### Point defects in crystals that contain germanium: calculated density of states near the Fermi level and change in volume per atom

The following table summarizes the density of states near the Fermi level and change in volume per atom calculated for 12 point defects in crystals that contain germanium, where every calculation used PBEsol in SIESTA 5.4.2.

| crystal | crystal structure | defect | DOS within 0.4 eV of the Fermi level (states/eV per atom) | change in volume (%) |
|---|---|---|---|---|
| Ge3C2 | Cm | 25% B | 0.114 | 2.3 |
| ZnGeH6 | R-3 | Sb-doped, cell of 32 atoms | 0.132 | 9.0 |
| Si2GeSn2 | Imm2 | 12.5% As | 0.164 | 1.3 |
| Si2Ge3Sn2C | Pmm2 | 12.5% Ga | 0.169 | -1.7 |
| Ge5Sn7 | Pmm2 | 20% As | 0.172 | 1.2 |
| Si3GeSnC3 | P3m1 | 8.33% N | 0.178 | 0.6 |
| Si3Ge2Sn5 | R3m | 6.67% Tl | 0.182 | -0.1 |
| Si3Ge | C2 | 12.5% Sb | 0.197 | 1.3 |
| Mo2Si3Ge | Amm2 | 16.7% In | 0.268 | 5.7 |
| Ga5GeSn2 | P3m1 | 20% As | 0.365 | 0.9 |
| Ti2SiGe | Cmmm | 25% Nb | 0.591 | 2.1 |
| Cr3Ge | Pm-3n | 16.7% V | 0.678 | 1.7 |

Comparing the density of states near the Fermi level with the change in volume per atom, we find no clear trend in this table. The density of states near the Fermi level ranges from 0.114 states/eV per atom for Ge3C2 with 25% B to 0.678 states/eV per atom for Cr3Ge with 16.7% V.